The table below lists the Young's modulus and elastic constant C33 of 12 crystals of space group I4/mmm, all calculated with PET-OMat-S in UPET.

```
crystal   Young's modulus (GPa)  C33 (GPa)
Ba2HfTe4                  40.34      66.88
CoPt2Si6                  70.48     204.11
Au5Pd3                    78.98     168.82
Ta8Co                    135.14     257.15
Ba3Sn2O7                 152.70     193.42
AlMo2                    198.03     222.18
AgW4                     201.35     220.85
FeCo8                    223.48     236.23
Ni8W                     243.26     289.50
WMo8                     298.95     443.45
HfTi2N3                  371.39     488.92
HfTa2C3                  463.17     617.70
```

As a rule of thumb for this table, a higher elastic constant C33 goes along with a higher Young's modulus, though not in every case. One exception to this is Ta8Co, which has a higher elastic constant C33 than AgW4 (257.15 GPa against 220.85 GPa), yet its Young's modulus of 135.14 GPa is lower than the 201.35 GPa of AgW4. The Young's modulus ranges from 40.34 GPa for Ba2HfTe4 up to 463.17 GPa for HfTa2C3.